**Table of point defects in crystals that contain nitrogen: outward shift of the neighbours, defect formation energy, maximum gap near the Fermi level and maximum shift of a host atom**

Below, the outward shift of the neighbours, defect formation energy, maximum gap near the Fermi level and maximum shift of a host atom of 9 point defects in crystals that contain nitrogen are shown. These values were obtained from PBE calculations in the unnamed plane-wave code.

```
crystal     crystal structure                                               defect  mean outward shift of neighbours (Å)  defect formation energy (eV)  max. gap near the Fermi level (eV)  max. shift of a host atom (Å)
BN                   wurtzite                          B vacancy, cell of 47 atoms                                 0.144                         5.445                               4.586                           0.15
GaAlN2                     Cm    Al-on-Ga antisite (site 1 of 3), cell of 48 atoms                                -0.054                        -1.856                               2.794                           0.06
ScAl3Ga2N6               C2/m                  Sc-on-Ga antisite, cell of 36 atoms                                 0.043                        -3.607                               2.430                           0.05
ZnAl6SiN8                  Pm            N vacancy (site 6 of 6), cell of 31 atoms                                -0.008                         5.823                               2.206                           0.08
Ti2N2O                 Cmc2_1                          O vacancy, cell of 29 atoms                                -0.082                         6.029                               1.940                           0.20
Sc2AlInN4                  Cm    Al-on-Sc antisite (site 1 of 2), cell of 32 atoms                                -0.103                         1.905                               1.562                           0.25
ScAl3N4                 Pm-3m  N vacancy (next to 4 Al and 2 Sc), cell of 31 atoms                                 0.018                         4.015                               1.526                           0.17
AlGaIn2N4                P3m1                  Al-on-Ga antisite, cell of 32 atoms                                -0.052                        -1.683                               0.632                           0.06
Sc5InN6                  P2/m            N vacancy (site 3 of 4), cell of 23 atoms                                 0.073                         3.651                               0.447                           0.08
```

Of all entries, the maximum shift of a host atom of the Al-on-Sc antisite in Sc2AlInN4 is largest (0.25 Å). That of the Sc-on-Ga antisite in ScAl3Ga2N6 is smallest (0.05 Å). In most cases, a higher defect formation energy goes with a larger maximum shift of a host atom. Exceptions may occur. Against this tendency, the maximum shift of a host atom of the N vacancy in ZnAl6SiN8 (0.08 Å) is smaller than that of the Al-on-Sc antisite in Sc2AlInN4 (0.25 Å), although the N vacancy in ZnAl6SiN8 has a higher defect formation energy (5.823 eV against 1.905 eV).